Table of distance to the site's neighbours, density of states near the Fermi level and change in volume per atom for point defects in crystals that contain nitrogen

Below are 11 point defects in crystals that contain nitrogen with their distance to the site's neighbours, density of states near the Fermi level and change in volume per atom, each calculated with r2SCAN using VASP.

| crystal | crystal structure | defect | mean distance to neighbours (Å) | DOS within 0.4 eV of the Fermi level (states/eV per atom) | change in volume (%) |
|---|---|---|---|---|---|
| CaN2 | I4/mmm | 10% C | 1.2047 | 0.42 | 2.0 |
| MoN | P6_3mc | Mn-doped, cell of 32 atoms | 2.1278 | 0.38 | -1.1 |
| WMoN2 | P3m1 | 6.25% B | 2.1812 | 0.33 | 0.6 |
| Ta3Mo3N4 | P4mm | 25% O | 2.2282 | 0.31 | 0.4 |
| ZrHf4N5 | I4/m | 20% Cl | 2.5218 | 0.31 | 10.5 |
| Hf4NbN5 | R-3m | 25% Ta | 2.2337 | 0.30 | -1.5 |
| Zr5TiN6 | P-6m2 | 5% Nb | 2.2465 | 0.29 | -0.6 |
| Hf5TiC2N4 | C2/m | 20% Zr | 2.3049 | 0.28 | 0.8 |
| ZrN | NiAs type | Nb-doped, cell of 36 atoms | 2.2562 | 0.27 | -0.7 |
| Zr3CN2 | I4/mmm | 10% O | 2.3978 | 0.24 | 0.1 |
| Hf4CN3 | Cmmm | 16.7% B | 2.2872 | 0.21 | 2.6 |

At 0.42 states/eV per atom, the density of states near the Fermi level of CaN2 with 10% C is the highest in the table. The lowest density of states near the Fermi level belongs to Hf4CN3 with 16.7% B, with 0.21 states/eV per atom. As a rule, the density of states near the Fermi level is lower where the distance to the site's neighbours is larger, with some exceptions. ZrHf4N5 with 20% Cl runs against this trend. Its distance to the site's neighbours is larger than that of Nb-doped ZrN (2.5218 Å against 2.2562 Å), yet its density of states near the Fermi level is higher (0.31 states/eV per atom against 0.27 states/eV per atom). The 3 crystals that contain carbon have a mean density of states near the Fermi level of 0.24 states/eV per atom, the others a mean of 0.33 states/eV per atom.